Calculated defect formation energy and gap between filled and empty levels: point defects in crystals that contain oxygen

The table lists defect formation energy and gap between filled and empty levels for 7 point defects in crystals that contain oxygen. All values were calculated with PBE in Quantum ESPRESSO.

```json
[
  {"crystal": "ZrTiPb2O6", "crystal structure": "Imm2", "defect": "Zr-on-Ti antisite, cell of 40 atoms", "defect formation energy (eV)": -0.78, "gap between filled and empty levels (eV)": 2.672},
  {"crystal": "SiO2", "crystal structure": "P4_12_12", "defect": "H interstitial, cell of 25 atoms", "defect formation energy (eV)": 2.43, "gap between filled and empty levels (eV)": 3.836},
  {"crystal": "AlInO3", "crystal structure": "R32", "defect": "In-on-Al antisite, cell of 40 atoms", "defect formation energy (eV)": 3.61, "gap between filled and empty levels (eV)": 2.259},
  {"crystal": "LaYAl2O6", "crystal structure": "R32", "defect": "O vacancy (5-fold site), cell of 39 atoms", "defect formation energy (eV)": 6.19, "gap between filled and empty levels (eV)": 1.809},
  {"crystal": "MgZnO2", "crystal structure": "R-3m", "defect": "O vacancy (next to 6 Mg), cell of 31 atoms", "defect formation energy (eV)": 6.49, "gap between filled and empty levels (eV)": 0.122},
  {"crystal": "BeO", "crystal structure": "wurtzite", "defect": "Be vacancy, +2.4% biaxial strain in the (0001) plane, cell of 35 atoms", "defect formation energy (eV)": 8.33, "gap between filled and empty levels (eV)": 0.000},
  {"crystal": "ZrHf2TiO8", "crystal structure": "P-42m", "defect": "Hf vacancy, cell of 23 atoms", "defect formation energy (eV)": 16.17, "gap between filled and empty levels (eV)": 0.000}
]
```

Of the crystals in the table, the Hf vacancy in ZrHf2TiO8 has the highest defect formation energy, at 16.17 eV. The lowest defect formation energy belongs to the Zr-on-Ti antisite in ZrTiPb2O6, at −0.78 eV. The table shows a tendency. As the defect formation energy grows, the gap between filled and empty levels mostly falls. The tendency fails for the H interstitial in SiO2 and the Zr-on-Ti antisite in ZrTiPb2O6. The defect formation energy is 2.43 eV for the H interstitial in SiO2 and −0.78 eV for the Zr-on-Ti antisite in ZrTiPb2O6. The gap between filled and empty levels is 3.836 eV for the H interstitial in SiO2 and 2.672 eV for the Zr-on-Ti antisite in ZrTiPb2O6, so that of the H interstitial in SiO2 is larger. The energies are for neutral defects. Exchange of atoms is with the pure elements.